The band gaps given here for 11 crystals that contain magnesium are computed values. They come from LDA calculations carried out with FLEUR. Structural relaxation was done separately, using r2SCAN. Unlike the other columns, the mean atomic mass is not computed. It is fixed by the composition.

```
crystal     structure  band gap (eV)  mean atomic mass (u)
MgAuPd2      P4_2/mmc          0.000                 108.5
MgGa2O4        spinel          3.295                  32.5
Mg3SeS2          Cmcm          2.872                  36.0
MgZn2O3          P3m1          1.243                  33.8
MgZn3O4          P3m1          1.162                  35.6
Mg2Cu2AsP       P-6m2          0.000                  46.9
Mg3As2          P-3m1          0.833                  44.6
MgSnP2            R3m          0.000                  51.2
MgCdSi2As4        I-4          0.978                  61.6
MgCd2Te3         P3m1          0.828                 105.3
NaLiMg2F6        Amm2          6.899                  19.3
```

The band gap generally decreases with increasing mean atomic mass. This holds for most, though not necessarily all, of the crystals. An example against the trend is MgCdSi2As4. Its mean atomic mass of 61.6 u exceeds the 46.9 u of Mg2Cu2AsP. Its band gap of 0.978 eV is nonetheless larger than that of Mg2Cu2AsP, which is 0.000 eV.